Table of mean nearest-neighbour distance, minimum direct gap and density for crystals of space group C2/c

For 8 crystals of space group C2/c, mean nearest-neighbour distance, minimum direct gap and density were calculated with r2SCAN+D3(BJ) in the unnamed plane-wave code and are tabulated below.

```
crystal   mean nearest-neighbour distance (Å)  minimum direct gap (eV)  density (g/cm³)
H4C4NO                                  1.117                    2.821            1.522
FeC5O5                                  1.201                    3.908            1.966
CF4                                     1.324                   10.531            2.312
HSeC2                                   1.360                    1.123            2.849
HgH3CSO3                                1.384                    3.518            4.422
SiF4                                    1.561                    8.951            2.547
CBr4                                    1.945                    3.033            3.697
BaSe2                                   2.700                    1.116            4.951
```

Crystals whose density is higher tend to have a larger mean nearest-neighbour distance as well. One case against the tendency is HSeC2 versus SiF4: density 2.849 g/cm³ against 2.547 g/cm³, but mean nearest-neighbour distance 1.360 Å against 1.561 Å, so the mean nearest-neighbour distance of HSeC2 is smaller. The largest mean nearest-neighbour distance belongs to BaSe2 (2.700 Å), the smallest to H4C4NO (1.117 Å).